The following table gives the change in volume per atom and density of states near the Fermi level of 13 point defects in crystals that contain titanium. Every value in it was calculated with rVV10 in the unnamed code.

| crystal | crystal structure | defect | change in volume (%) | DOS within 0.4 eV of the Fermi level (states/eV per atom) |
|---|---|---|---|---|
| Hf2TiTaSe8 | C2/m | P-doped, cell of 36 atoms | -0.168 | 0.371 |
| TiMoTe4 | P-6m2 | 25% V | -1.116 | 0.412 |
| Zr2TiWTe8 | P-1 | Sc-doped, cell of 36 atoms | 0.261 | 0.564 |
| TiSe2 | CdI2 type | 25% Hf | 3.962 | 0.353 |
| TiS2 | CdI2 type | Se-doped, cell of 27 atoms | 0.799 | 0.257 |
| TiNb2PtS8 | P3m1 | Hf-doped, cell of 48 atoms | 0.755 | 0.394 |
| TiVP2Te6 | C2 | 25% Se | 1.357 | 0.610 |
| Ti4Te3Se3S2 | P3m1 | 25% Sb | 4.798 | 0.696 |
| TiMo3Te2Se6 | Imm2 | P-doped, cell of 24 atoms | -0.072 | 0.535 |
| TiMoSe2S2 | P3m1 | As-doped, cell of 24 atoms | 0.254 | 0.428 |
| TiNbSe | P4/nmm | P-doped, cell of 24 atoms | -1.261 | 0.710 |
| TiTe2 | CdI2 type | Ta-doped, cell of 27 atoms | 0.207 | 0.590 |
| ZrTiSe4 | P2/m | 25% Bi | 5.999 | 0.576 |

The change in volume per atom ranges from -1.261 % for P-doped TiNbSe up to 5.999 % for ZrTiSe4 with 25% Bi. In this set, the change in volume per atom and the density of states near the Fermi level appear to vary independently of each other. The mean change in volume per atom is -0.311 % for the 3 crystals that contain molybdenum and 1.671 % for all others.